# Crystals with the Heusler structure, Fermi velocity and density of states near the Fermi level

I calculated the Fermi velocity and density of states near the Fermi level of 11 crystals with the Heusler structure with SCAN, using GPAW, and collected the results in the table below. The geometries were relaxed with PBEsol in a separate step before I ran these calculations. The column with the mean atomic mass comes from the formulas, not from the calculations.

| crystal | mean Fermi velocity (×10⁵ m/s) | mean atomic mass (u) | DOS within 0.2 eV of the Fermi level (states/eV per atom) |
|---|---|---|---|
| MgInAg2 | 14.9 | 88.72 | 0.19 |
| LiInAg2 | 13.2 | 84.38 | 0.26 |
| YInAu2 | 9.1 | 149.42 | 0.39 |
| AgPd2Bi | 8.4 | 132.42 | 0.34 |
| LuInPd2 | 7.9 | 125.66 | 0.43 |
| LiPd2Bi | 7.5 | 107.19 | 0.41 |
| ScGaPd2 | 6.8 | 81.88 | 0.45 |
| ScInAg2 | 6.7 | 93.88 | 0.35 |
| ScGaCu2 | 6.4 | 60.44 | 0.32 |
| ScGaNi2 | 4.9 | 58.02 | 0.58 |
| Lu2MgGa | 4.1 | 110.99 | 0.59 |

On the whole, a higher density of states near the Fermi level goes with a lower Fermi velocity in this table. This does not hold for LuInPd2 and ScGaCu2: LuInPd2 has the higher density of states near the Fermi level of the two, 0.43 states/eV per atom against 0.32 states/eV per atom, and still the higher Fermi velocity, 7.9 ×10⁵ m/s against 6.4 ×10⁵ m/s.